Computed values for crystals of space group Pm that contain sulfur: band gap and formation energy

Calculations with rev-vdW-DF2 in Quantum ESPRESSO give the band gap and formation energy for each of the 9 crystals of space group Pm that contain sulfur in the table.

| crystal | band gap (eV) | formation energy (eV/atom) |
|---|---|---|
| ZrPtTe2S2 | 0.000 | -0.77 |
| Pt4Te6SeS | 0.000 | -0.23 |
| TiSn3S8 | 0.000 | -0.71 |
| TiSn3Se7S | 0.000 | -0.55 |
| BiSb3Se2S4 | 0.160 | -0.35 |
| SnPb7Se6S2 | 0.200 | -0.58 |
| Mo4Te5SeS2 | 0.509 | -0.45 |
| W2Mo2Te7S | 0.611 | -0.21 |
| WMo3TeSe3S4 | 0.737 | -0.77 |

No clear connection between the formation energy and the band gap can be read from this table. Among the crystals, 3 contain molybdenum. Their mean band gap is 0.619 eV, while the other crystals have a mean of 0.060 eV.